**Table of density and Debye temperature for crystals that contain indium**

For 10 crystals that contain indium, the table gives the density and Debye temperature as calculated with SevenNet-l3i5 in SevenNet. Mean atomic masses come straight from the formula, not from the calculations.

| crystal | density (g/cm³) | mean atomic mass (u) | elastic Debye temperature (K) |
|---|---|---|---|
| InCdSbSe (R3m) | 5.28 | 107.0 | 161.97 |
| AlIn4Sb5 (R3m) | 5.16 | 109.5 | 162.37 |
| AlGa2In2Sb5 (P1) | 5.15 | 100.5 | 182.73 |
| AlInBiP (P3m1) | 5.25 | 95.4 | 201.16 |
| InS (rock salt) | 5.41 | 73.4 | 218.92 |
| LiInSeS (I2_12_12_1) | 3.83 | 58.2 | 227.36 |
| Ga2InAs3 (P6_3mc) | 5.14 | 79.8 | 253.63 |
| ScInCu2O4 (C2/m) | 5.35 | 43.9 | 367.04 |
| Al2Ga5InP8 (I-4) | 3.70 | 47.8 | 385.76 |
| ScInO3 (R-3) | 5.47 | 41.6 | 495.13 |

At the top of the range of Debye temperature is ScInO3 with 495.13 K. At the bottom is InCdSbSe with 161.97 K. On the whole, the mean atomic mass is lower where the Debye temperature is higher. The tendency does not hold for AlIn4Sb5 and InCdSbSe: AlIn4Sb5 has the higher Debye temperature, 162.37 K against 161.97 K, but a higher mean atomic mass, 109.5 u against 107.0 u. Grouping the crystals helps here: the 3 that contain antimony have a mean Debye temperature of 169.02 K, the rest a mean of 307.00 K.